# The mean nearest-neighbour distances of crystals that contain vanadium

For 8 crystals that contain vanadium, we collect here the mean nearest-neighbour distances as calculated with MACE-MPA-0 using MACE. Unlike the other columns, the mean atomic mass comes from the formula alone rather than from the calculations.

```
crystal,structure,mean atomic mass (u),mean nearest-neighbour distance (Å)
Ba2VBiN4,P4mm,74,2.20
TaVSi2,R-3m,72,2.43
TaV3C4,Pm-3m,48,2.13
VAlCo2O6,R3,29,1.92
VCdO3,Pnma,42,1.99
HfVO4,Pmn2_1,49,1.93
HfTiV2O8,P1,38,1.89
V3CrMoN5,P3m1,37,2.07
```

There is a general trend for the mean nearest-neighbour distance to be larger where the mean atomic mass is higher. Not every crystal follows this pattern. Compare HfVO4 and V3CrMoN5, whose mean atomic mass values are 49 u and 37 u, respectively. Although the mean atomic mass of HfVO4 is higher, its mean nearest-neighbour distance (1.93 Å) is smaller than that of V3CrMoN5 (2.07 Å). Among these crystals, TaVSi2 has the largest mean nearest-neighbour distance at 2.43 Å, while HfTiV2O8 has the smallest at 1.89 Å.